# Density of states near the Fermi level, work function and mean nearest-neighbour distance of films with (010) faces

Calculated values of density of states near the Fermi level, work function and mean nearest-neighbour distance for 14 films with (010) faces are collected in the table. The calculations used r2SCAN in the unnamed code.

| crystal | crystal structure | film | DOS within 0.2 eV of the Fermi level (states/eV per atom) | work function (eV) | mean nearest-neighbour distance (Å) |
|---|---|---|---|---|---|
| HfTi3N4(010) | C2/m | 7.6 Å | 0.48 | 3.1 | 2.024 |
| TaNb2N3(010) | Amm2 | 5.9 Å | 0.57 | 4.2 | 2.113 |
| Hf2TiCN2(010) | Imm2 | 6.8 Å | 0.29 | 2.6 | 2.169 |
| HfTaNbC3(010) | Imm2 | 11.2 Å | 0.38 | 3.3 | 2.191 |
| Ni2SiGe(010) | Pmc2_1 | 5.7 Å | 0.60 | 4.4 | 2.255 |
| Ti3CoPd2Ge3(010) | Amm2 | 22.9 Å | 0.68 | 3.9 | 2.483 |
| Ni3Ag2Sn2(010) | Cm | 10.0 Å | 0.61 | 4.5 | 2.509 |
| WMoSi3Ge(010) | Amm2 | 6.9 Å | 0.60 | 4.3 | 2.536 |
| TiAl5Ru6(010) | Cmmm | 6.3 Å | 0.82 | 4.7 | 2.565 |
| Cu3AuSn4(010) | C2/m | 10.7 Å | 0.32 | 4.4 | 2.590 |
| TiWSi2(010) | – | 8 Å, W at the surface | 0.62 | 4.2 | 2.635 |
| Ti3Al2Mo5(010) | – | 12 Å, Al at the surface | 0.89 | 4.5 | 2.650 |
| TaW3Mo(010) | Fmm2 | 9.0 Å | 0.69 | 4.8 | 2.705 |
| CaSb2(010) | P2_1/m | 4.3 Å | 0.96 | 4.4 | 2.953 |

The density of states near the Fermi level and the mean nearest-neighbour distance tend to rise together: a crystal whose density of states near the Fermi level is higher usually has a larger mean nearest-neighbour distance. Ni2SiGe(010) runs against this: its density of states near the Fermi level is higher than that of Cu3AuSn4(010) (0.60 states/eV per atom against 0.32 states/eV per atom), yet its mean nearest-neighbour distance, 2.255 Å, is smaller than the 2.590 Å of Cu3AuSn4(010).

On average, the density of states near the Fermi level is 0.38 states/eV per atom for the 3 crystals that contain hafnium and 0.67 states/eV per atom for the others. With 0.96 states/eV per atom, CaSb2(010) has the highest density of states near the Fermi level in the table, while Hf2TiCN2(010) has the lowest, 0.29 states/eV per atom.